Using UPET 0.3.1 and PET-MAD-S 1.6, the density and volume per atom were calculated for 8 crystals of space group Immm. The results are tabulated below.

\begin{tabular}{lrr}
\hline
crystal & density (g/cm³) & volume per atom (Å³) \\
\hline
Na3BrCl2 & 2.60 & 23.421 \\
HfTi3O8 & 5.69 & 10.938 \\
Cd5Se4S & 6.76 & 22.366 \\
GeSn3O8 & 6.76 & 11.393 \\
CuBiO2 & 7.76 & 16.292 \\
Ni2Mo & 9.80 & 12.046 \\
NbPd2 & 10.82 & 15.640 \\
Hf4WC5 & 13.34 & 11.922 \\
\hline
\end{tabular}

Among the crystals listed, Na3BrCl2 has the largest volume per atom, at 23.421 Å³, while HfTi3O8 has the smallest, at 10.938 Å³. Comparing the density with the volume per atom across the table reveals no consistent pattern. The relation used throughout this page is that density equals mean atomic mass over volume per atom. Expressing mass in u and volume in Å³, a factor of 1.6605 converts the ratio to g/cm³. For the 3 entries that contain oxygen, the volume per atom averages 12.874 Å³. The corresponding mean for the other entries is 17.079 Å³.